**Mean nearest-neighbour distance and band gap computed for crystals of space group Cmc2_1**

The table lists mean nearest-neighbour distance and band gap for 7 crystals of space group Cmc2_1, calculated with PBEsol in VASP 6.6.1.

<table>
<tr><th>crystal</th><th>mean nearest-neighbour distance (Å)</th><th>band gap (eV)</th></tr>
<tr><td>Li2GeO3</td><td>1.81</td><td>3.7</td></tr>
<tr><td>GaCuO2</td><td>1.88</td><td>0.0</td></tr>
<tr><td>CoO</td><td>1.89</td><td>0.0</td></tr>
<tr><td>Si2Sb2O</td><td>2.05</td><td>0.0</td></tr>
<tr><td>Pd2As</td><td>2.51</td><td>0.0</td></tr>
<tr><td>In3AsP2</td><td>2.56</td><td>0.3</td></tr>
<tr><td>Na2Se3</td><td>2.68</td><td>0.5</td></tr>
</table>

The largest mean nearest-neighbour distance in the table belongs to Na2Se3 (2.68 Å), the smallest to Li2GeO3 (1.81 Å). Mean nearest-neighbour distance and band gap do not follow each other in any evident way here.